Ionisation energy and minimum direct gap of films with (11-20) faces, calculated values

Using GPAW with local orbitals at the LDA level, I obtained the ionisation energy and minimum direct gap of 7 films with (11-20) faces, as listed below. The geometries come from a prior relaxation with PBE.

| crystal | crystal structure | film | ionisation energy (eV) | minimum direct gap (eV) |
|---|---|---|---|---|
| PbSnS2(11-20) | R-3m | 4.2 Å | 4.842 | 1.509 |
| MgTe(11-20) | wurtzite | 4.6 Å | 6.206 | 3.082 |
| GaAlP2(11-20) | P3m1 | 5.8 Å | 5.832 | 1.232 |
| In2SbAs(11-20) | P3m1 | 4.5 Å | 5.210 | 1.552 |
| CdHgSeS(11-20) | R3m | 8.6 Å | 5.910 | 0.934 |
| AlGa2P3(11-20) | P3m1 | 7.8 Å | 5.631 | 1.516 |
| GaInSb2(11-20) | P3m1 | 4.5 Å | 5.113 | 1.338 |

I find the highest ionisation energy for MgTe(11-20) (6.206 eV) and the lowest for PbSnS2(11-20) (4.842 eV). I looked for a connection between the ionisation energy and the minimum direct gap but see none that is clear.